**Antimony-doped crystals: maximum atomic spin moment, gap between filled and empty levels and distance to the site's neighbours**

The values in the table come from PBEsol calculations in the unnamed plane-wave code and give the maximum atomic spin moment, gap between filled and empty levels and distance to the site's neighbours of 11 antimony-doped crystals.

| crystal | crystal structure | defect | max. spin moment of an atom (μB) | gap between filled and empty levels (eV) | mean distance to neighbours (Å) |
|---|---|---|---|---|---|
| CrF2 | P2_1/c | Sb-doped, −1.2% biaxial strain in the (100) plane, cell of 36 atoms | 3.023 | 0.32 | 2.239 |
| NaCrSe2 | R-3m | Sb-doped, cell of 28 atoms | 2.782 | 0.00 | 2.663 |
| GeNi2O4 | spinel | Sb-doped, cell of 28 atoms | 1.536 | 0.00 | 2.238 |
| TiNi4SiO8 | F-43m | Sb-doped, cell of 28 atoms | 1.508 | 0.00 | 2.239 |
| MgSe | zinc blende | Sb-doped, cell of 54 atoms | 0.328 | 0.00 | 2.807 |
| MgCN2 | P6_3/mmc | Sb-doped, cell of 72 atoms | 0.275 | 0.32 | 2.457 |
| ZrTiPb2O6 | P4mm | Sb-doped, cell of 40 atoms | 0.211 | 0.00 | 1.930 |
| ZrO2 | Pca2_1 | Sb-doped, cell of 48 atoms | 0.184 | 0.19 | 2.205 |
| Y2Si2O7 | P2_1/m | Sb-doped, cell of 44 atoms | 0.173 | 0.63 | 1.972 |
| Sr4SnO6 | R-3c | Sb-doped, cell of 44 atoms | 0.164 | 0.00 | 2.152 |
| Sn2O3 | – | Sb-doped, sheet, cell of 30 atoms | 0.155 | 0.13 | 2.128 |

The maximum atomic spin moment and the distance to the site's neighbours largely go together: a larger maximum atomic spin moment usually comes with a larger distance to the site's neighbours. The tendency does not hold for Sb-doped CrF2 and Sb-doped MgSe. With 3.023 μB against 0.328 μB, Sb-doped CrF2 has the larger maximum atomic spin moment, yet its distance to the site's neighbours is smaller: 2.239 Å against 2.807 Å. Sb-doped GeNi2O4 and Sb-doped MgCN2 form a further exception: Sb-doped GeNi2O4 has the larger maximum atomic spin moment (1.536 μB against 0.275 μB), yet its distance to the site's neighbours of 2.238 Å is smaller than the 2.457 Å of Sb-doped MgCN2. Averaged over the 7 crystals that contain oxygen, the maximum atomic spin moment is 0.562 μB, compared with 1.602 μB for the rest. The maximum atomic spin moment is largest for Sb-doped CrF2, at 3.023 μB, and smallest for Sb-doped Sn2O3, at 0.155 μB.